We calculate maximum atomic spin moments for 13 crystals of space group P4/mmm with r2SCAN, running Quantum ESPRESSO, and list the results below. Before these calculations, another method, PBE, relaxes the crystal structures. We take the mean atomic mass from the formula, not from the calculations.

| crystal | max. spin moment of an atom (μB) | mean atomic mass (u) |
|---|---|---|
| Ni9PdPt2 | 0.9 | 85.40 |
| TiAlCo2 | 1.0 | 48.18 |
| AgRh | 1.1 | 105.39 |
| K2FeCuH6 | 2.1 | 20.36 |
| CoNi6Pt | 2.2 | 75.77 |
| Sr2MnCoO5 | 3.1 | 41.01 |
| FeNi | 3.1 | 57.27 |
| MnAl | 3.2 | 40.96 |
| Fe2CoPd | 3.3 | 69.26 |
| FeNi6Pt | 3.3 | 75.39 |
| Mn2CoPd | 3.8 | 68.81 |
| MnFeNi6 | 3.8 | 57.87 |
| MnFePt6 | 4.2 | 160.16 |

For the maximum atomic spin moment, MnFePt6 leads the table with 4.2 μB, and Ni9PdPt2 comes last with 0.9 μB. The maximum atomic spin moment does not follow the mean atomic mass in any clear way here. The 5 crystals that contain manganese have a mean maximum atomic spin moment of 3.6 μB. The others average 2.1 μB.